The table lists the band gap, lattice parameter a, density and formation energy of 9 crystals of space group R3 that contain sulfur, calculated with PBE+D3(BJ) in GPAW.

```
crystal   band gap (eV)   a (Å)  density (g/cm³)  formation energy (eV/atom)
TaVH2S6             0.0  5.6571            4.678                     -0.4913
TaSbH2S6            0.0  5.9028            4.712                     -0.2266
Sn3SeS5             1.0  6.3934            4.785                     -0.5230
TaNbH2S6            0.0  5.7737            4.842                     -0.5623
TaBiH2S6            0.0  6.1158            5.624                     -0.1960
Hf3TeS5             0.6  6.3260            6.512                     -1.5421
Pt3SeS5             0.0  6.2581            8.614                     -0.4427
Pt3Se4S2            0.0  6.4217            9.428                     -0.3932
Pt3Se5S             0.0  6.4757            9.648                     -0.3813
```

The lattice parameter a and the density tend to increase together across the table. Contrary to this tendency, the density of Sn3SeS5 (4.785 g/cm³) is lower than that of TaBiH2S6 (5.624 g/cm³), even though the lattice parameter a of Sn3SeS5 (6.3934 Å) is larger than that of TaBiH2S6 (6.1158 Å). The lattice parameter a is largest for Pt3Se5S, at 6.4757 Å, and smallest for TaVH2S6, at 5.6571 Å.